# Calculated band gaps of crystals of space group Fmm2

Set: 9 crystals of space group Fmm2. Quantities: band gaps. Source: SCAN calculations in VASP 6.6.1. The input structures had been relaxed with PBEsol first. Mean atomic mass comes from the formula, not from the calculations.

```
crystal       band gap (eV)  mean atomic mass (u)
Si3Sn                   0.3                  50.7
LuVCd                   0.2                 112.8
Rb2Ti2Au2PN3            1.0                  73.4
W3Si5Ge                 0.0                  85.0
Al4TeSeS2               0.0                  47.3
Li2VS2                  0.0                  25.8
Ga2In2SbP3              0.6                  73.0
Ga2Tl2Te3Se             0.5                 126.2
Ga2In2Sb3P              0.0                  95.7
```

Sorting by mean atomic mass does not sort the band gap in any clear way.